The outward shift of the neighbours, defect formation energy, maximum shift of a host atom and gap between filled and empty levels shown here were calculated for 8 point defects in crystals that contain tellurium with Quantum ESPRESSO at the PBEsol level.

```
crystal	crystal structure	defect	mean outward shift of neighbours (Å)	defect formation energy (eV)	max. shift of a host atom (Å)	gap between filled and empty levels (eV)
MgMnTe2	P3m1	Mn-on-Mg antisite (site 3 of 3), cell of 36 atoms	-0.07	1.868	0.1	0.26
Cd3Hg2Te3Se2	R3m	Te-on-Se antisite (next to 4 Cd), cell of 30 atoms	0.13	0.311	0.2	0.00
SnPbTeS	R3m	Pb-on-Te antisite, cell of 28 atoms	-0.06	1.722	0.2	0.00
Pb4Te2SeS	Pmm2	Pb vacancy (site 3 of 4), cell of 31 atoms	-0.03	2.108	0.2	0.00
Pb3TeSe2	P2/m	Pb vacancy (site 4 of 4), cell of 23 atoms	0.04	2.110	0.2	0.00
KInTe2	I4/mcm	Te vacancy, cell of 31 atoms	-0.25	1.768	0.4	0.76
InTe	–	Te vacancy, sheet, cell of 35 atoms	-0.40	1.978	0.5	0.67
MgCdTe2	R3m	Cd-on-Te antisite (next to 3 Cd and 1 Mg), −2% biaxial strain in the (0001) plane, cell of 28 atoms	-0.17	3.243	0.8	0.22
```

A larger outward shift of the neighbours tends to come with a smaller gap between filled and empty levels. The Mn-on-Mg antisite in MgMnTe2 and the Cd-on-Te antisite in MgCdTe2 go against this. The Mn-on-Mg antisite in MgMnTe2 has the larger outward shift of the neighbours (-0.07 Å against -0.17 Å), yet its gap between filled and empty levels, 0.26 eV, is larger than that of the Cd-on-Te antisite in MgCdTe2, 0.22 eV. The 3 crystals that contain lead have a mean gap between filled and empty levels of 0.00 eV, the others one of 0.38 eV.

All defects are treated as neutral. Their energies refer to exchange of atoms with the pure elements.